Below are calculated values of bulk modulus, formation energy and volume per atom for 10 crystals of space group P6_3/mmc that contain tin. The calculations used PBEsol in VASP 6.6.1.

| crystal | bulk modulus (GPa) | formation energy (eV/atom) | volume per atom (Å³) |
|---|---|---|---|
| Ni2Sn | 169.4 | -0.2137 | 13.462 |
| V2SnC | 147.8 | -0.4372 | 13.162 |
| Ti2Sn | 125.3 | -0.4064 | 17.679 |
| LiAuSn | 70.9 | -0.4641 | 18.923 |
| Al3Sn | 66.9 | 0.1286 | 19.049 |
| Mg2Sn | 46.9 | -0.1584 | 22.417 |
| Mg3Sn | 44.4 | -0.1427 | 22.070 |
| SrAlSn | 43.0 | -0.4821 | 27.695 |
| SrInSn | 37.4 | -0.5518 | 30.368 |
| Li2MgSn | 32.3 | -0.3425 | 21.257 |

Where the volume per atom is larger, the bulk modulus is mostly lower. Mg2Sn and Li2MgSn do not fit the tendency. The volume per atom is 22.417 Å³ for Mg2Sn and 21.257 Å³ for Li2MgSn. The bulk modulus is 46.9 GPa for Mg2Sn and 32.3 GPa for Li2MgSn, so the bulk modulus of Mg2Sn is higher. The bulk modulus ranges from 32.3 GPa for Li2MgSn to 169.4 GPa for Ni2Sn.